The table lists the density of states near the Fermi level and density of states at the Fermi level of 11 crystals that contain sulfur, which we calculate with LDA in GPAW 26.7.0. All structures have already been relaxed with PBE+D3(BJ), and we use them as they are. The formula alone gives the mean atomic mass, so this column is not a calculated result.

| crystal | mean atomic mass (u) | DOS within 0.2 eV of the Fermi level (states/eV per atom) | DOS at the Fermi level (states/eV per atom) |
|---|---|---|---|
| NbSeS (P6_3mc) | 67.98 | 0.913 | 0.984 |
| ReWSe2S2 (P3m1) | 98.69 | 0.485 | 0.522 |
| TiSnSe2S2 (Pm) | 64.77 | 0.244 | 0.218 |
| TiSnS4 (P2/m) | 49.14 | 0.188 | 0.183 |
| TaWSe2S2 (P3m1) | 97.81 | 0.440 | 0.492 |
| TaMoSe2S2 (P3m1) | 83.16 | 0.442 | 0.502 |
| TiPS3 (R-3) | 35.00 | 0.597 | 0.606 |
| TiSeS (P-3m1) | 52.97 | 0.281 | 0.327 |
| NbWSe2S2 (P3m1) | 83.13 | 0.469 | 0.492 |
| TaSnS4 (P2/m) | 71.32 | 0.410 | 0.483 |
| NbMoSe3S (P3m1) | 76.30 | 0.485 | 0.514 |

Crystals with a higher density of states near the Fermi level mostly have a higher density of states at the Fermi level as well. The tendency does not hold for NbWSe2S2 and TaMoSe2S2. Although NbWSe2S2 has the higher density of states near the Fermi level of the two, 0.469 states/eV per atom against 0.442 states/eV per atom, its density of states at the Fermi level of 0.492 states/eV per atom is lower than the 0.502 states/eV per atom of TaMoSe2S2. The density of states at the Fermi level ranges from 0.183 states/eV per atom for TiSnS4 to 0.984 states/eV per atom for NbSeS.